For 13 crystals that contain cobalt, the density of states near the Fermi level and formation energy were calculated with PBE, using CP2K 2026.2, and the results are collected in the following table. The column of mean atomic mass is obtained from the formula of each crystal rather than from the calculations.

| crystal | structure | DOS within 0.2 eV of the Fermi level (states/eV per atom) | formation energy (eV/atom) | mean atomic mass (u) |
|---|---|---|---|---|
| Zr2VCo3Si3 | Amm2 | 0.79 | -0.679 | 54.94 |
| VCoP2 | P6_3/mmc | 0.60 | -0.650 | 42.96 |
| CoNi3Si4 | R3 | 0.32 | -0.415 | 43.42 |
| Co2Pd2Si3Ge | Pm | 0.34 | -0.407 | 60.95 |
| Al3CoNiAg | P3m1 | 0.45 | -0.322 | 51.07 |
| TiNbCoSi2 | I-4m2 | 0.90 | -0.309 | 51.18 |
| Zr4CoAu | I422 | 1.26 | -0.303 | 103.47 |
| TiCoGe2 | Pmn2_1 | 0.65 | -0.220 | 63.02 |
| TiCo6Mo | P4/mmm | 0.94 | -0.118 | 62.18 |
| MnFeCoPd | Amm2 | 0.79 | -0.055 | 69.03 |
| CoCuAs4 | P-1 | 0.27 | -0.028 | 70.36 |
| TiAl4Co | R-3m | 0.82 | -0.016 | 35.79 |
| Ga2CoAg | Amm2 | 0.50 | 0.058 | 76.56 |

Of the crystals listed, Zr4CoAu has the highest density of states near the Fermi level, at 1.26 states/eV per atom, and CoCuAs4 the lowest density of states near the Fermi level, at 0.27 states/eV per atom. The table offers no clear connection between the density of states near the Fermi level of a crystal and its formation energy.